This table holds the change in volume per atom and distance to the site's neighbours for 7 point defects in crystals that contain arsenic. None of it is measured: the numbers were computed with MACE-MPA-0+D3(BJ), using MACE.

```
crystal       crystal structure                      defect  change in volume (%)  mean distance to neighbours (Å)
In3AsP2                    P3m1                      25% Se                 3.212                            2.742
AlIn2SbAs2                 Imm2                      10% Te                 1.476                            2.820
Al2AsP                       Cm                    8.33% Sn                 1.034                            2.619
Al4In4Sb5As3               P3m1                    8.33% Hg                -0.149                            2.682
PtAs2                      Pa-3                     6.25% S                -0.392                            2.451
GaAs                zinc blende  Fe-doped, cell of 32 atoms                -0.876                            2.369
InAs                zinc blende                     12.5% B                -7.664                            2.224
```

On the whole, the change in volume per atom goes up as the distance to the site's neighbours goes up. Expect some exceptions. An exception to watch for is AlIn2SbAs2 with 10% Te. Its distance to the site's neighbours of 2.820 Å is above the 2.742 Å of In3AsP2 with 25% Se, and still its change in volume per atom (1.476 %) is smaller than that of In3AsP2 with 25% Se (3.212 %). Of all the entries, In3AsP2 with 25% Se has the largest change in volume per atom, at 3.212 %, and InAs with 12.5% B has the smallest, at -7.664 %.